**Calculated energy above the bulk, density of states near the Fermi level and work function of sheets that contain selenium**

For 11 sheets that contain selenium, the energy above the bulk, density of states near the Fermi level and work function were calculated with PBE+D3(BJ), using GPAW, and are collected in the table that follows.

```
crystal             form  energy above the bulk (J/m²)  DOS within 0.2 eV of the Fermi level (states/eV per atom)  work function (eV)
NbSn2Se6    single layer                           0.4                                                      0.230               5.404
ZrSnSe4         4 layers                           0.4                                                      0.256               5.832
NbSnSe2S2       2 layers                           0.5                                                      0.428               5.523
TaSbSe4         2 layers                           0.5                                                      0.302               5.368
Hf2TaSe4S2  single layer                           0.5                                                      0.312               5.010
Zr3TaSe8    single layer                           0.5                                                      0.320               5.040
HfTaSe4         4 layers                           0.6                                                      0.377               4.837
Nb3Se2S4        2 layers                           0.6                                                      0.853               5.878
TiMoSe4         4 layers                           0.6                                                      0.569               5.568
NbMoSe2S2   single layer                           0.6                                                      0.457               5.636
TaMoSe4         4 layers                           0.7                                                      0.560               5.454
```

In most cases, the crystals whose density of states near the Fermi level is higher are also those whose energy above the bulk is higher. One exception is Nb3Se2S4. Its density of states near the Fermi level of 0.853 states/eV per atom exceeds the 0.560 states/eV per atom of TaMoSe4, while its energy above the bulk, at 0.6 J/m², is lower than that of TaMoSe4, at 0.7 J/m². Of the crystals in the table, Nb3Se2S4 has the highest density of states near the Fermi level, at 0.853 states/eV per atom, and NbSn2Se6 the lowest, at 0.230 states/eV per atom.